The table below gives the mean nearest-neighbour distance and effective hole mass of 8 crystals that contain bismuth, as calculated with r2SCAN+rVV10 in VASP.

```
crystal,structure,mean nearest-neighbour distance (Å),hole mass (mₑ)
SnBiSbTe4,C2/m,3.0593,0.2
GeBi2Se4,R3m,2.8180,0.5
Zn3Bi2S2Cl8,C2/m,2.5388,1.6
AgBiP2Se6,R-3,2.3269,1.5
ScGeBi3Te7,P3m1,3.0000,0.3
GeBiSbTe4,R3m,2.9961,0.1
GeBiSb3Te7,P3m1,3.0211,0.1
GeBi2Te4,R-3m,3.0303,0.2
```

- The mean nearest-neighbour distance and the effective hole mass broadly run in opposite directions: the crystals with a larger mean nearest-neighbour distance mostly have a smaller effective hole mass.
- An exception is seen with SnBiSbTe4 and GeBiSbTe4: SnBiSbTe4 has the larger mean nearest-neighbour distance (3.0593 Å against 2.9961 Å), yet its effective hole mass (0.2 mₑ) is larger than that of GeBiSbTe4 (0.1 mₑ).
- The largest mean nearest-neighbour distance in the table is found for SnBiSbTe4 (3.0593 Å), and the smallest for AgBiP2Se6 (2.3269 Å).